For 7 crystals that contain dysprosium, the density, mean nearest-neighbour distance, minimum optical phonon frequency and maximum zone-centre phonon frequency without LO shift were calculated with MACE-MPA-0 in MACE 0.3.16 and collected in the table below.

| crystal | structure | density (g/cm³) | mean nearest-neighbour distance (Å) | min. optical phonon at Γ (cm⁻¹) | max. phonon at Γ, no LO shift (cm⁻¹) |
|---|---|---|---|---|---|
| SrDyCdSbO6 | F-43m | 6.65 | 2.1965 | -244 | 779.79 |
| DyGaO3 | R3c | 7.96 | 2.0215 | 117 | 642.83 |
| DyYN2 | P4/mmm | 7.84 | 2.4550 | 133 | 427.97 |
| DyTiSi | P4/nmm | 6.55 | 2.7757 | 92 | 288.69 |
| DyNiSb | half-Heusler | 8.84 | 2.7551 | 148 | 166.81 |
| KDyTe2 | R-3m | 5.24 | 3.2212 | 78 | 142.32 |
| DyTlTeSe | R3m | 7.32 | 3.0831 | 38 | 141.02 |

The maximum zone-centre phonon frequency without LO shift ranged from 141.02 cm⁻¹ for DyTlTeSe to 779.79 cm⁻¹ for SrDyCdSbO6. Crystals with a higher maximum zone-centre phonon frequency without LO shift tended to have a smaller mean nearest-neighbour distance. Not every crystal followed this tendency. SrDyCdSbO6, with a maximum zone-centre phonon frequency without LO shift of 779.79 cm⁻¹, had a higher maximum zone-centre phonon frequency without LO shift than DyGaO3 (642.83 cm⁻¹), yet its mean nearest-neighbour distance of 2.1965 Å was larger than the 2.0215 Å of DyGaO3. Negative numbers in the phonon table denoted imaginary frequencies. Their presence meant that the structure was not stable in this form.